The table below lists the density and volume per atom of 7 crystals that contain aluminium, as calculated with PBE in VASP 6.6.1. The mean atomic mass is obtained from the formula, not from the computational results.

| crystal | structure | density (g/cm³) | mean atomic mass (u) | volume per atom (Å³) |
|---|---|---|---|---|
| AlGa4SbN6 | P3m1 | 5.657 | 42.6 | 12.52 |
| Al5Co2Ir3 | C2/m | 10.593 | 82.9 | 13.00 |
| Al4CoRh | R-3m | 4.684 | 45.0 | 15.94 |
| Al10Ni3Rh2 | P4/mmm | 4.502 | 43.4 | 16.03 |
| Al4PS3N | P-6m2 | 2.677 | 27.7 | 17.17 |
| MgAl2 | CdI2 type | 2.345 | 26.1 | 18.47 |
| KLaAl8 | C2/m | 2.949 | 39.4 | 22.18 |

The extremes of the volume per atom in this set are KLaAl8, at 22.18 Å³, and AlGa4SbN6, at 12.52 Å³, the former being the largest and the latter the smallest. A higher density is usually accompanied by a smaller volume per atom in this table. Not every crystal fits. Al5Co2Ir3 has a higher density than AlGa4SbN6 (10.593 g/cm³ against 5.657 g/cm³), but a larger volume per atom (13.00 Å³ against 12.52 Å³). Although Al5Co2Ir3 has the larger volume per atom, it is the denser of the two because its atoms are heavier on average, with a mean atomic mass of 82.9 u against 42.6 u for AlGa4SbN6.